Calculated electron affinity, ionisation energy and minimum direct gap of films that contain mercury

This data set lists the electron affinity, ionisation energy and minimum direct gap of 8 films that contain mercury. All values were calculated with PBEsol in Quantum ESPRESSO. Structures were taken as relaxed with PBE prior to the calculations reported here.

| crystal | crystal structure | film | electron affinity (eV) | ionisation energy (eV) | minimum direct gap (eV) |
|---|---|---|---|---|---|
| Hg2As3I(001) | C2/c | 4.2 Å | 3.9 | 5.12 | 1.414 |
| ZnHg2Te3(010) | Imm2 | 6.9 Å | 4.2 | 5.10 | 0.917 |
| CdHgS2(11-20) | R3m | 4.2 Å | 4.3 | 5.83 | 1.560 |
| MgHgTeSe(11-20) | R3m | 13.5 Å | 4.4 | 5.30 | 0.945 |
| CdHgTeSe(11-20) | R3m | 9.1 Å | 4.4 | 5.35 | 0.909 |
| HgTe(110) | zinc blende | 9.4 Å | 4.4 | 5.02 | 0.573 |
| HgSe(110) | zinc blende | 6.7 Å | 4.8 | 5.38 | 0.612 |
| ZnHg4S5(11-20) | R3m | 8.3 Å | 4.9 | 5.74 | 0.875 |

Across the set, minimum direct gap ranges from 0.573 eV for HgTe(110) to 1.560 eV for CdHgS2(11-20). As a rule, though not without exception, a larger minimum direct gap is accompanied by a smaller electron affinity in this set. The trend does not hold for ZnHg4S5(11-20) and HgTe(110). Although ZnHg4S5(11-20) has the larger minimum direct gap of the two (0.875 eV versus 0.573 eV), its electron affinity of 4.9 eV is larger than that of HgTe(110) (4.4 eV).